This table covers 13 crystals that contain platinum. The columns give elastic constant C33, elastic constant C12 and elastic constant C11, calculated with EAM in LAMMPS. The column for mean atomic mass is not a result of the calculations. It is taken from the formula.

| crystal | structure | C33 (GPa) | mean atomic mass (u) | C12 (GPa) | C11 (GPa) |
|---|---|---|---|---|---|
| Ni2Pd2Pt3 | R3m | 303.43 | 130.8 | 174.26 | 306.96 |
| AlCuPt2 | P3m1 | 195.28 | 120.2 | 162.40 | 264.85 |
| Co3Pt2 | P-3m1 | 322.53 | 113.4 | 190.28 | 299.20 |
| Co2PdPt | P4mm | 239.13 | 104.8 | 135.40 | 315.91 |
| Ni2PdPt | I4/mmm | 229.84 | 104.7 | 166.65 | 250.00 |
| CoNiPt | P3m1 | 280.60 | 104.2 | 155.90 | 288.21 |
| NiCu2Pt | I4/mmm | 218.71 | 95.2 | 168.65 | 223.56 |
| Co3Ni3Pt2 | P-4m2 | 241.91 | 92.9 | 179.23 | 242.34 |
| CoNiCu3Pt | P3m1 | 258.55 | 83.9 | 117.15 | 241.71 |
| Fe2Co2NiPt | P4/mmm | 225.93 | 80.6 | 184.19 | 229.10 |
| NiCu6Pt | P4/mmm | 187.75 | 79.4 | 128.31 | 189.61 |
| Fe2Co3Ni2Pt | R3m | 285.57 | 75.1 | 125.14 | 263.02 |
| Fe2Ni5Pt | P4/mmm | 203.02 | 75.0 | 158.29 | 218.53 |

Co2PdPt has the highest elastic constant C11 in the table, 315.91 GPa. The lowest elastic constant C11 belongs to NiCu6Pt, with 189.61 GPa. Sorted by elastic constant C11, the crystals show a mostly rising mean atomic mass. A crystal with a higher elastic constant C11 usually has a higher mean atomic mass. Fe2Co3Ni2Pt does not follow this. Its elastic constant C11 is higher than that of NiCu2Pt, 263.02 GPa against 223.56 GPa. Yet its mean atomic mass is lower: 75.1 u against 95.2 u.

The calculations say nothing about whether each crystal can be made. Some of them exist only on paper.